### Results for films that contain gallium: electron affinity, band gap and surface energy

In this round I calculated electron affinity, band gap and surface energy for 16 films that contain gallium using the unnamed plane-wave code with PBEsol, and I list the values here.

```
crystal             crystal structure    film  electron affinity (eV)  band gap (eV)  surface energy (J/m²)
GaAlP2(11-20)                     R3m   5.8 Å                     5.2            0.4                  1.002
GaBiTeO6(11-20)                  P312   7.8 Å                     5.2            2.0                  1.116
GaInS2(100)                    Pmn2_1   5.7 Å                     4.8            0.8                  0.686
GaIn5N6(10-10)                   P31m   5.2 Å                     4.8            0.3                  1.547
Ga3In2As5(11-20)                  R3m   6.2 Å                     4.7            0.3                  0.618
Al2GaInN4(100)                    I-4  11.4 Å                     4.4            0.3                  2.626
AlGaIn2Sb4(11-20)                P3m1   6.7 Å                     4.4            0.5                  0.442
MgGaInO4(11-20)                   R3m   8.4 Å                     4.2            1.8                  1.235
Al2GaIn2As5(11-20)                R3m   8.3 Å                     4.1            1.1                  0.613
GaAlN2(100)                     P-4m2   4.7 Å                     4.0            1.4                  2.263
GaSb(11-20)                  wurtzite   8.6 Å                     3.9            0.9                  0.483
ScGa2InN4(11-20)                 P3m1   5.0 Å                     3.8            1.0                  1.545
Ga5AsP4(11-20)                    R3m   3.9 Å                     3.8            1.7                  0.661
Al2Ga3As5(11-20)                  R3m   4.0 Å                     3.8            1.6                  0.603
AlGaInP3(110)                  C222_1   5.3 Å                     3.5            1.0                  0.909
Y2ScGaN4(11-20)                   R3m   8.2 Å                     2.5            0.6                  2.099
```

I looked for a trend between surface energy and band gap but found none that is clear in these data. Although GaIn5N6(10-10) (1.547 J/m²) and ScGa2InN4(11-20) (1.545 J/m²) are nearly equal in surface energy, they differ clearly in band gap, with 0.3 eV and 1.0 eV respectively.